Below are electron affinity, band gap, ionisation energy and mean nearest-neighbour distance of 14 single layers. They come from MS2 calculations run in GPAW.

| crystal | electron affinity (eV) | band gap (eV) | ionisation energy (eV) | mean nearest-neighbour distance (Å) |
|---|---|---|---|---|
| BN | 0.97 | 4.93 | 5.9 | 1.44 |
| AlN | 2.22 | 3.20 | 5.4 | 1.80 |
| SnO | 2.59 | 3.20 | 5.8 | 2.22 |
| CdI2 | 3.70 | 2.86 | 6.6 | 2.99 |
| Cr2IBr3Cl2 | 4.33 | 2.47 | 6.8 | 2.46 |
| GeI2 | 3.65 | 2.34 | 6.0 | 3.00 |
| GeC | 2.63 | 2.29 | 4.9 | 1.87 |
| PbS | 2.72 | 1.80 | 4.5 | 2.66 |
| MoS2 | 4.42 | 1.71 | 6.1 | 2.41 |
| ZrS2 | 5.23 | 1.54 | 6.8 | 2.57 |
| PtSe2 | 4.29 | 1.53 | 5.8 | 2.50 |
| SnSeS | 5.04 | 1.38 | 6.4 | 2.62 |
| GaGeTe | 3.85 | 1.32 | 5.2 | 2.51 |
| PtTe2 | 4.07 | 0.72 | 4.8 | 2.66 |

The band gap ranges from 0.72 eV for PtTe2 to 4.93 eV for BN. Crystals with a larger electron affinity mostly have a smaller band gap. One exception involves MoS2 and GaGeTe. Of the two, MoS2 has the larger electron affinity, 4.42 eV to 3.85 eV. Its band gap, at 1.71 eV, is larger than the 1.32 eV of GaGeTe.